### Fermi velocity and density across crystals that contain hafnium

Below are LDA values of Fermi velocity and density for 13 crystals that contain hafnium, obtained with ABINIT.

```
crystal	mean Fermi velocity (×10⁵ m/s)	density (g/cm³)
HfNi2Sn (Heusler)	4.1	12.020
HfGaNi2 (Heusler)	3.7	11.749
HfAlNi2 (Heusler)	4.0	10.249
HfAlAu2 (Heusler)	7.9	14.703
HfN (rock salt)	11.4	14.538
HfGaAu2 (Heusler)	8.0	15.721
HfMoC2 (P-3m1)	3.4	10.891
HfNbC2 (P4/mmm)	7.1	10.833
HfTaN2 (P-3m1)	5.0	14.855
HfPd2 (I4/mmm)	4.4	13.664
HfInAu2 (Heusler)	8.0	15.755
HfTaC2 (P4/mmm)	8.0	14.194
HfAg (P4/nmm)	5.0	13.181
```

A higher Fermi velocity tends to go with a higher density. Compared with HfNi2Sn, HfNbC2 has a higher Fermi velocity, 7.1 ×10⁵ m/s against 4.1 ×10⁵ m/s, but a lower density, 10.833 g/cm³ against 12.020 g/cm³. HfTaC2 and HfTaN2 also deviate, since HfTaC2 has the higher Fermi velocity (8.0 ×10⁵ m/s vs. 5.0 ×10⁵ m/s) but the lower density (14.194 g/cm³ vs. 14.855 g/cm³). A mean density of 15.393 g/cm³ holds for the 3 crystals that contain gold, compared with 12.617 g/cm³ for the others. Among these crystals, HfInAu2 shows the highest density and HfAlNi2 the lowest, with 15.755 g/cm³ and 10.249 g/cm³.